## Crystals of space group P3m1: band gaps

For 6 crystals of space group P3m1, the band gaps listed here were obtained from calculations with PBE, carried out in FLEUR. The values of mean atomic mass are taken from the formula of each crystal and were not calculated.

```
crystal  mean atomic mass (u)  band gap (eV)
In2SbP                   95.6            0.0
B3SbP2                   36.0            0.3
SiC                      20.0            1.8
FePdPt                  119.1            0.0
Mg2PBr                   39.9            1.9
TiMoC                    51.9            0.0
```

Taken as a whole, the table shows a smaller band gap for crystals whose mean atomic mass is higher. Compare Mg2PBr and B3SbP2: the mean atomic mass is higher for Mg2PBr (39.9 u against 36.0 u), whereas the band gap of Mg2PBr is larger (1.9 eV against 0.3 eV). This does not follow the tendency.